## Volume per atom, density and formation energy of crystals of four elements

We calculated the volume per atom, density and formation energy of 8 crystals of four elements at the PBE level with VASP 6.6.1. The values are listed in the table below.

| crystal | structure | volume per atom (Å³) | density (g/cm³) | formation energy (eV/atom) |
|---|---|---|---|---|
| InCu2BiSb2 | R3m | 24.28 | 7.915 | 0.0644 |
| AlIn4Sb4As | P1 | 33.61 | 5.179 | -0.1564 |
| In5SbAs2P2 | R3m | 29.63 | 5.087 | -0.1831 |
| BeCd2Hg2Te5 | R3m | 33.75 | 6.263 | -0.2549 |
| TiTa2MoSi8 | Pmm2 | 14.73 | 6.864 | -0.3013 |
| Cs5SrCaP3 | I-4m2 | 39.22 | 3.747 | -0.4309 |
| SrCa3Hg2Sn2 | P-4m2 | 29.67 | 5.921 | -0.6596 |
| LuAl2FeO6 | R32 | 9.80 | 6.454 | -2.6126 |

The formation energy ranges from -2.6126 eV/atom for LuAl2FeO6 to 0.0644 eV/atom for InCu2BiSb2. No clear relation between the volume per atom and the formation energy is apparent in this table. Of the crystals listed, 3 contain indium. Their formation energy averages -0.0917 eV/atom, whereas the remaining crystals average -0.8519 eV/atom.